# Comparing density and Fermi velocity across crystals of space group Pmmm

The table gives calculated values for 13 crystals of space group Pmmm. It shows the density and Fermi velocity. We used PBEsol in GPAW 26.7.0 for all of them.

| crystal | density (g/cm³) | mean Fermi velocity (×10⁵ m/s) |
|---|---|---|
| TiTaAlRu | 9.756 | 3.798 |
| ZrHfSiGe | 8.592 | 4.212 |
| CoNiPtW | 16.248 | 2.212 |
| VWSi2 | 8.958 | 5.112 |
| CoNiPdPt | 13.577 | 2.643 |
| NbCoRuMo | 10.373 | 4.441 |
| NiCu3 | 9.305 | 5.056 |
| HfTiSi2 | 7.500 | 4.499 |
| FeNiPt2 | 15.898 | 3.136 |
| ZrTaSi2 | 8.294 | 5.642 |
| MnFeCoNi | 9.060 | 2.471 |
| MnCu3 | 8.543 | 4.620 |
| TiPdSi2 | 6.288 | 4.525 |

Crystals with a higher Fermi velocity mostly have a lower density. This is a trend, not a strict rule. Compare VWSi2 with HfTiSi2. The Fermi velocity is higher for VWSi2 (5.112 ×10⁵ m/s) than for HfTiSi2 (4.499 ×10⁵ m/s). But the density of VWSi2 (8.958 g/cm³) is higher than that of HfTiSi2 (7.500 g/cm³). The same happens with NbCoRuMo and MnFeCoNi. NbCoRuMo has a higher Fermi velocity than MnFeCoNi, 4.441 ×10⁵ m/s compared with 2.471 ×10⁵ m/s. Its density is higher, though: 10.373 g/cm³ compared with 9.060 g/cm³. Of the crystals in the table, 3 contain platinum. On average, their density is 15.241 g/cm³. For the remaining ones it is 8.667 g/cm³.